### Sheets that contain selenium: minimum direct gap and electron affinity

Here we turn to 17 sheets that contain selenium. Their minimum direct gap and electron affinity, as calculated with r2SCAN+rVV10 in VASP 6.6.1, are listed in the table that follows. The geometries entering these calculations come from a prior relaxation with PBE+D3(BJ).

| crystal | form | minimum direct gap (eV) | electron affinity (eV) |
|---|---|---|---|
| ZrSe2 | 4 layers | 1.320 | 5.35 |
| Bi2Se2S | 2 layers | 0.749 | 5.07 |
| GaSe | 2 layers | 1.953 | 3.81 |
| Ta2Se5 | 2 layers | 1.034 | 5.49 |
| HfSe2 | 4 layers | 1.704 | 5.12 |
| GeSn2Se6 | single layer | 0.596 | 5.51 |
| Bi2TeSe2 | single layer | 1.705 | 4.67 |
| WSe2 | parallel, Se over Se | 1.777 | 3.72 |
| ZrSnSe2S2 | single layer | 1.065 | 6.26 |
| Bi2Se3 | turned 180°, Se over Se | 1.065 | 4.99 |
| SnSe2 | 2 layers | 1.215 | 5.34 |
| PtSe2 | parallel, Se over a deeper Se | 0.967 | 4.70 |
| GeSnSe4 | single layer | 0.606 | 5.60 |
| Bi5SbTe8Se | single layer | 1.343 | 4.36 |
| MoSe2 | turned 180°, Se over Mo | 1.624 | 4.07 |
| ZrHf3Se8 | single layer | 0.767 | 5.06 |
| Al2SeS | single layer | 3.051 | 3.94 |

- In most cases, a crystal with a larger minimum direct gap has a smaller electron affinity, though this should be read as a tendency rather than a strict rule.
- ZrSe2 is one case that doesn't fit. Its minimum direct gap of 1.320 eV is larger than the 0.967 eV of PtSe2. Its electron affinity of 5.35 eV is larger than the 4.70 eV of PtSe2.
- Another case of this kind is ZrSnSe2S2 set beside Bi2Se2S: the minimum direct gap of ZrSnSe2S2 is larger (1.065 eV versus 0.749 eV), whereas its electron affinity is larger, 6.26 eV against 5.07 eV for Bi2Se2S.
- The 4 crystals that contain tin have a mean electron affinity of 5.68 eV, while the remaining ones average 4.64 eV.